The values of band gaps shown here for 12 crystals that contain silicon were obtained from calculations with GLLB-SC, run in GPAW. The crystal structures used here had been relaxed beforehand with PBEsol. The mean atomic mass is not a result of the calculations, but follows directly from the chemical formula.

| crystal | band gap (eV) | mean atomic mass (u) |
|---|---|---|
| Si2Ge (Imma) | 0.83 | 43 |
| Si3Ge (Pmn2_1) | 0.96 | 39 |
| SiGe3O8 (R-3) | 3.49 | 31 |
| HfSi5N8 (R-3m) | 3.83 | 31 |
| SnSiO4 (Pmn2_1) | 4.28 | 35 |
| WSiO5 (Pm) | 4.31 | 42 |
| Zn4SiGeO8 (I-4) | 4.67 | 35 |
| Si5SnN8 (R-3m) | 4.81 | 27 |
| SiGeO4 (P2_12_12) | 5.65 | 27 |
| SiGeO4 (P2) | 7.47 | 27 |
| ZrSiO4 (I4_1/a) | 7.53 | 31 |
| SiO2 (P3_221) | 9.79 | 20 |

Among these crystals, SiO2 has the largest band gap, 9.79 eV, and Si2Ge has the smallest, 0.83 eV. On the whole, band gap and mean atomic mass move in opposite directions here: where the band gap is larger, the mean atomic mass is mostly lower. The comparison of WSiO5 with SiGe3O8 runs against the tendency: the band gap of WSiO5 is larger (4.31 eV against 3.49 eV), whereas its mean atomic mass is higher (42 u against 31 u). The 8 crystals that contain oxygen have a mean band gap of 5.90 eV, compared with 2.61 eV for the others.